Computed mean nearest-neighbour distance, effective electron mass and minimum optical phonon frequency of selected crystals that contain zinc

The following 8 crystals that contain zinc were calculated with r2SCAN, using the unnamed code. For each crystal the table shows the mean nearest-neighbour distance, effective electron mass and minimum optical phonon frequency.

| crystal | structure | mean nearest-neighbour distance (Å) | electron mass (mₑ) | min. optical phonon at Γ (cm⁻¹) |
|---|---|---|---|---|
| ZnCO3 | R-3c | 1.45 | 0.69 | 153.7 |
| Zn3CdO4 | Pmm2 | 2.00 | 0.13 | 66.9 |
| Mg2ZnHg3O6 | C2/m | 2.01 | 0.45 | 82.4 |
| MgZnO2 | P-3m1 | 2.11 | 0.34 | 83.2 |
| ZnTlF3 | cubic perovskite | 2.23 | 0.52 | 80.4 |
| Zn3HgSeS3 | P3m1 | 2.38 | 0.14 | 27.9 |
| Zn2CdSe3 | P3m1 | 2.48 | 0.12 | 25.6 |
| ZnPb2Se2S | I-4m2 | 2.67 | 0.53 | −50.5 |

The minimum optical phonon frequency and the mean nearest-neighbour distance tend to move in opposite directions here: a higher minimum optical phonon frequency usually comes with a smaller mean nearest-neighbour distance. The trend does not hold for MgZnO2 and Zn3CdO4. The minimum optical phonon frequency is 83.2 cm⁻¹ for MgZnO2 and 66.9 cm⁻¹ for Zn3CdO4, while the mean nearest-neighbour distance is 2.11 Å and 2.00 Å respectively, so the mean nearest-neighbour distance of MgZnO2 is larger.

The minimum optical phonon frequency is highest for ZnCO3 (153.7 cm⁻¹) and lowest for ZnPb2Se2S (−50.5 cm⁻¹). The 3 crystals that contain selenium have a mean minimum optical phonon frequency of 1.0 cm⁻¹, compared with 93.3 cm⁻¹ for the others. A word on the phonon frequencies listed here: by convention a negative value stands for an imaginary frequency, and any such value shows that the structure is unstable in this form.